Calculations with MACE-MPA-0 in MACE give the distance to the site's neighbours and change in volume per atom of the 11 point defects in crystals that contain tungsten listed in the table below.

\begin{tabular}{lrrrr}
\hline
crystal & crystal structure & defect & mean distance to neighbours (Å) & change in volume (\%) \\
\hline
W4Si5Ge3 & Amm2 & Bi-doped, cell of 36 atoms & 2.7647 & 2.401 \\
HfWO5 & Pmm2 & 5\% N & 1.9445 & 0.329 \\
Ta2WMoP4 & Cm & 25\% As & 2.5357 & 2.820 \\
CrWCN & Pmm2 & 25\% V & 2.1206 & 0.910 \\
TiW & Cmmm & Mn-doped, cell of 32 atoms & 2.6646 & -1.083 \\
HfWN2 & P-6m2 & V-doped, cell of 36 atoms & 2.2715 & -1.535 \\
HfTi2WO8 & Cmm2 & In-doped, cell of 24 atoms & 2.1598 & 2.589 \\
W2Si3Ge & Aem2 & 16.7\% Al & 2.6670 & 1.509 \\
Rh3W & P6\_3/mmc & Ag-doped, cell of 24 atoms & 2.7640 & 0.664 \\
TaW2Mo2N5 & P-6m2 & Nb-doped, cell of 40 atoms & 2.2161 & 0.565 \\
Ti3WC4 & R-3m & Hf-doped, cell of 32 atoms & 2.2274 & 1.679 \\
\hline
\end{tabular}

The distance to the site's neighbours and the change in volume per atom do not appear to be related in any clear way for these crystals. A similar distance to the site's neighbours does not mean a similar change in volume per atom, as Mn-doped TiW and W2Si3Ge with 16.7% Al show. Their distance to the site's neighbours is 2.6646 Å and 2.6670 Å, their change in volume per atom -1.083 % and 1.509 %.